# Calculated band gap and effective electron mass of crystals that contain titanium

Shown below are 10 crystals that contain titanium with their band gap and effective electron mass. All values were calculated with MS2 using VASP. All structures used here had previously been relaxed with PBEsol.

```
crystal    structure  band gap (eV)  electron mass (mₑ)
HfTiPb2O6     P4/mmm           2.34                 0.3
Mg2HfTiO6     P4/mmm           1.33                 0.3
Sr2TiPbO6     P4/mmm           1.51                 0.3
HfTiSi2C4       P3m1           1.14                 0.6
BaSrTi2O6       P4mm           2.22                 0.6
Sr2HfTiO6     P4/mmm           2.81                 0.6
Ba2HfTiO6     P4/mmm           2.66                 0.6
Yb2Ti2O7       Fd-3m           3.02                 1.0
TiO2          P3_121           3.79                 1.2
Hf3TiO8        P-43m           3.84                 2.2
```

Of the crystals in the table, Hf3TiO8 has the largest band gap at 3.84 eV, and HfTiSi2C4 has the smallest, at 1.14 eV. As a rule, the crystals with the larger band gap are also those whose effective electron mass is larger. HfTiPb2O6 and HfTiSi2C4 go against this tendency. The band gap of HfTiPb2O6 is larger (2.34 eV against 1.14 eV), while its effective electron mass is smaller: 0.3 mₑ against 0.6 mₑ. For TiO2 the band gap is 3.79 eV and for Hf3TiO8 it is 3.84 eV, almost the same. Their effective electron mass, at 1.2 mₑ and 2.2 mₑ, is clearly different.

Some of the crystals considered here exist only on paper, and calculations like these do not show whether all of them can be made.